# Calculated formation energy and density for crystals that contain antimony

We run vdW-DF-cx calculations in SIESTA on 10 crystals that contain antimony and collect their formation energy and density in the table below.

| crystal | formation energy (eV/atom) | density (g/cm³) |
|---|---|---|
| Ta3Sb (Pm-3n) | -0.076 | 15.1 |
| GeBiSbSe4 (I-4m2) | -0.211 | 6.3 |
| BiSbBr6 (C2) | -0.952 | 4.8 |
| Ga3In2Sb5 (I-4m2) | -0.089 | 5.4 |
| Cu2AgSb (P-6m2) | 0.284 | 8.3 |
| GeBiSbS4 (I-4m2) | -0.349 | 5.2 |
| GeBiSbTe4 (I-4m2) | -0.022 | 6.6 |
| Sb2S3 (R-3m) | -0.406 | 4.7 |
| AlGa2SbAs2 (Cm) | -0.285 | 4.8 |
| Cu2SnSb (P-6m2) | 0.063 | 7.9 |

The table shows a clear tendency. Crystals whose density is higher mostly have a formation energy that is higher too. Not every pair follows it. Ta3Sb has a density of 15.1 g/cm³ and Cu2SnSb one of 7.9 g/cm³, but the formation energy of Ta3Sb is -0.076 eV/atom, which is lower than the 0.063 eV/atom of Cu2SnSb.

If we scan the formation energy column, Cu2AgSb comes out on top and BiSbBr6 ends up at the bottom. GeBiSbS4 -0.349 eV/atom, GeBiSbSe4 -0.211 eV/atom, GeBiSbTe4 -0.022 eV/atom: we swap one element for the next one down its group, and the formation energy goes up at every step. Averaging the formation energy over the 4 crystals that contain bismuth gives -0.384 eV/atom. Over the remaining crystals it gives -0.085 eV/atom.

Keep in mind that calculations like these cannot show whether every one of these crystals can be made. Some exist only on paper.